## Calculated elastic constant C33 and elastic constant C13 of crystals of space group I4_1/amd

For 12 crystals of space group I4_1/amd, the elastic constant C33 and elastic constant C13 below were computed with PET-OMat-S using UPET 0.3.1.

| crystal | C33 (GPa) | C13 (GPa) |
|---|---|---|
| LiBiTe2 | 52.84 | 10.64 |
| ScCd2 | 62.44 | 51.17 |
| Si2Ge | 130.80 | 48.09 |
| HfNiN2 | 145.11 | 125.24 |
| HfCuN2 | 156.08 | 125.62 |
| HfZnN2 | 158.04 | 136.50 |
| VPbO4 | 181.98 | 62.65 |
| TiSiS4 | 228.31 | 57.97 |
| NiPd | 237.99 | 146.34 |
| Co3Ni2Pt | 247.44 | 135.73 |
| YScN2 | 344.14 | 93.37 |
| TaVC2 | 596.52 | 138.72 |

TaVC2 has the highest elastic constant C33 in the table, 596.52 GPa, and LiBiTe2 the lowest, 52.84 GPa. The elastic constant C33 mostly rises with the elastic constant C13: a higher elastic constant C13 tends to come with a higher elastic constant C33. Compare HfZnN2 and YScN2: the elastic constant C13 is 136.50 GPa against 93.37 GPa, so higher for HfZnN2, but the elastic constant C33 of HfZnN2, 158.04 GPa, is lower than the 344.14 GPa of YScN2. Similar in elastic constant C13, at 136.50 GPa and 138.72 GPa, HfZnN2 and TaVC2 differ clearly in elastic constant C33, at 158.04 GPa and 596.52 GPa.